For 9 crystals that contain niobium, I calculated the mean nearest-neighbour distances with PBE in GPAW 26.7.0. The results are in the table below. The mean atomic mass follows from the formula alone and was not calculated.

| crystal | mean atomic mass (u) | mean nearest-neighbour distance (Å) |
|---|---|---|
| Na2TaNbO6 (R3) | 41.6 | 2.021 |
| ZrNbPb2O6 (P4mm) | 69.5 | 2.091 |
| Ba2ScNbO6 (Pmm2) | 50.9 | 2.156 |
| TiNb5N6 (Cmmm) | 49.7 | 2.168 |
| HfNbCo2Si2 (Pmc2_1) | 74.2 | 2.430 |
| HfNbSi4 (Amm2) | 64.0 | 2.554 |
| TaNbAsP (Pmn2_1) | 94.9 | 2.561 |
| Ta3NbGe4 (Pmmm) | 115.8 | 2.624 |
| Nb3Te4 (P6_3/m) | 112.7 | 2.802 |

Crystals with a higher mean atomic mass tend, on the whole, to have a larger mean nearest-neighbour distance as well. For ZrNbPb2O6 and TiNb5N6 the tendency is reversed. The mean atomic mass is 69.5 u for ZrNbPb2O6 and 49.7 u for TiNb5N6, while the mean nearest-neighbour distance is 2.091 Å and 2.168 Å, so that the mean nearest-neighbour distance of ZrNbPb2O6 is smaller despite its higher mean atomic mass.